### Crystals that contain niobium: mean nearest-neighbour distance, density of states near the Fermi level and formation energy

Each of the 10 crystals that contain niobium in the table was calculated with r2SCAN in GPAW, and the rows give the resulting mean nearest-neighbour distance, density of states near the Fermi level and formation energy.

| crystal | mean nearest-neighbour distance (Å) | DOS within 0.2 eV of the Fermi level (states/eV per atom) | formation energy (eV/atom) |
|---|---|---|---|
| Nb3Al5 (Pmmm) | 2.76 | 0.492 | −0.373 |
| NbMo2 (CdI2 type) | 2.76 | 0.513 | −0.090 |
| TiNb2Ru3 (P4/mmm) | 2.70 | 0.935 | −0.439 |
| Ta2Nb4CN2 (C2) | 2.16 | 0.304 | −0.926 |
| Nb3Mo3C4 (P4mm) | 2.10 | 0.463 | −0.357 |
| TaNbWC3 (I4mm) | 2.19 | 0.352 | −0.406 |
| TaNbC2 (C2/m) | 2.22 | 0.341 | −0.722 |
| TiNb4Ru5 (P4/mmm) | 2.71 | 0.990 | −0.358 |
| ZrNbV2Si4 (Pmm2) | 2.52 | 0.612 | −0.354 |
| Nb2CrCN2 (P-3m1) | 2.14 | 0.265 | −0.892 |

No crystal here exceeds NbMo2 in formation energy, which reaches −0.090 eV/atom, and none falls below Ta2Nb4CN2, which comes to −0.926 eV/atom. Crystals with a higher density of states near the Fermi level tend to have a higher formation energy as well. Compare TiNb2Ru3 with Nb3Mo3C4: although TiNb2Ru3 has the higher density of states near the Fermi level, 0.935 states/eV per atom as opposed to 0.463 states/eV per atom, its formation energy (−0.439 eV/atom) is lower than that of Nb3Mo3C4 (−0.357 eV/atom). The 5 crystals that contain carbon have a mean formation energy of −0.661 eV/atom, the others one of −0.323 eV/atom.